## Point defects in crystals that contain fluorine, calculated maximum atomic spin moment and gap between filled and empty levels

For 6 point defects in crystals that contain fluorine, maximum atomic spin moment and gap between filled and empty levels were calculated with PBEsol using FLEUR and are tabulated below.

```
crystal  crystal structure                                                                defect  max. spin moment of an atom (μB)  gap between filled and empty levels (eV)
NaF              rock salt                                      H interstitial, cell of 33 atoms                               0.4                                      2.17
LiF                 I4/mmm                      6.25% O, −1.6% biaxial strain in the (001) plane                               0.8                                      0.55
Mg3NiF8               P2/m                                                               12.5% O                               1.8                                      0.07
SrF2              fluorite                                      F interstitial, cell of 25 atoms                               0.4                                      0.00
SrCaF4                R-3m  In-doped, −1.5% biaxial strain in the (0001) plane, cell of 24 atoms                               0.4                                      0.11
MgCdF4                Cmmm                        25% O, +1.5% biaxial strain in the (010) plane                               0.8                                      0.50
```

The gap between filled and empty levels ranges from 0.00 eV for the F interstitial in SrF2 to 2.17 eV for the H interstitial in NaF. Across the table, maximum atomic spin moment and gap between filled and empty levels vary without a clear relation.